Calculated defect formation energy, outward shift of the neighbours, maximum shift of a host atom and density of states near the Fermi level for point defects in crystals that contain silicon

I ran 10 point defects in crystals that contain silicon through the unnamed plane-wave code at the r2SCAN level. The table gives their defect formation energy, outward shift of the neighbours, maximum shift of a host atom and density of states near the Fermi level.

```
crystal	crystal structure	defect	defect formation energy (eV)	mean outward shift of neighbours (Å)	max. shift of a host atom (Å)	DOS within 0.4 eV of the Fermi level (states/eV per atom)
Si2GeSnC2	P3m1	Ge vacancy (site 2 of 2), cell of 47 atoms	-0.534	-0.544	1.87	0.1
WSiC2	R3m	C-on-W antisite, cell of 28 atoms	2.047	-0.232	0.34	0.4
Si6GeSnC6	R3m	C-on-Si antisite (site 2 of 6), cell of 42 atoms	3.028	-0.162	0.68	0.1
Ti3TaSi4	Pmmm	Ta vacancy, cell of 31 atoms	1.278	-0.070	0.10	0.6
Ti2NiPtSi2	Pmn2_1	Pt vacancy, cell of 23 atoms	3.094	-0.062	0.22	0.5
TiSi	Cmmm	Ti vacancy, cell of 31 atoms	0.541	-0.056	0.13	0.6
Co2NiSi6	I4/mmm	Co vacancy, cell of 35 atoms	2.611	-0.043	0.09	0.2
W2MoSi5Ge	Cm	Ge-on-Si antisite (next to 1 Mo, 5 Si and 4 W), cell of 27 atoms	0.733	0.022	0.03	0.1
TiTaSi4	Amm2	Ta-on-Ti antisite, cell of 30 atoms	0.988	0.028	0.04	0.4
Si3Ge7C4	R3m	Ge-on-Si antisite (next to 3 Ge and 1 Si), cell of 42 atoms	0.226	0.037	0.04	0.1
```

Crystals with a larger outward shift of the neighbours mostly have a smaller maximum shift of a host atom. It's a tendency, not a rule. It doesn't hold for every pair. The Ge-on-Si antisite in Si3Ge7C4 has an outward shift of the neighbours of 0.037 Å and the Ge-on-Si antisite in W2MoSi5Ge one of 0.022 Å. Still, the maximum shift of a host atom of the Ge-on-Si antisite in Si3Ge7C4 (0.04 Å) is larger than that of the Ge-on-Si antisite in W2MoSi5Ge (0.03 Å). The 4 crystals that contain carbon have a mean outward shift of the neighbours of -0.225 Å. The others average -0.030 Å. Of all these crystals, the Ge-on-Si antisite in Si3Ge7C4 has the largest outward shift of the neighbours and the Ge vacancy in Si2GeSnC2 the smallest. The values are 0.037 Å and -0.544 Å.